### Worked example with point defects in crystals that contain selenium and their maximum gap near the Fermi level and maximum shift of a host atom

For this exercise we took 7 point defects in crystals that contain selenium and calculated their maximum gap near the Fermi level and maximum shift of a host atom with PBE, using VASP. The results are in the table.

```
crystal        crystal structure                                                                                       defect  max. gap near the Fermi level (eV)  max. shift of a host atom (Å)
Cd2TeSe                    P-4m2                                                                 Se vacancy, cell of 31 atoms                                 1.0                          0.772
ScBi2SbTe4Se2                  –                                  Te vacancy (next to 1 Sb and 2 Sc), sheet, cell of 19 atoms                                 0.4                          0.412
Se                        P3_121                                                            Li interstitial, cell of 28 atoms                                 1.0                          0.340
Na3SbSe3                   P2_13                                                          Se-on-Sb antisite, cell of 28 atoms                                 0.7                          0.176
Zn2SeS                      P3m1  Zn vacancy (next to 3 S and 1 Se), +1% biaxial strain in the (0001) plane, cell of 35 atoms                                 1.6                          0.160
Mg3Zn3SeS5                  P3m1                                             Se-on-S antisite (site 5 of 5), cell of 36 atoms                                 1.8                          0.106
Mg2SeS                      R-3m                                                           Se-on-S antisite, cell of 28 atoms                                 1.9                          0.066
```

Looking down the maximum shift of a host atom column, we found the largest value for the Se vacancy in Cd2TeSe (0.772 Å) and the smallest for the Se-on-S antisite in Mg2SeS (0.066 Å). The maximum gap near the Fermi level and the maximum shift of a host atom tended to move in opposite directions. Crystals whose maximum gap near the Fermi level was larger mostly had a maximum shift of a host atom that was smaller. Not all crystals followed this. Compared with the Se-on-Sb antisite in Na3SbSe3, the Se vacancy in Cd2TeSe had a larger maximum gap near the Fermi level, 1.0 eV against 0.7 eV, and still a larger maximum shift of a host atom, 0.772 Å against 0.176 Å. Averaged over the 3 crystals that contain sulfur, the maximum shift of a host atom was 0.111 Å. Averaged over the others, it was 0.425 Å.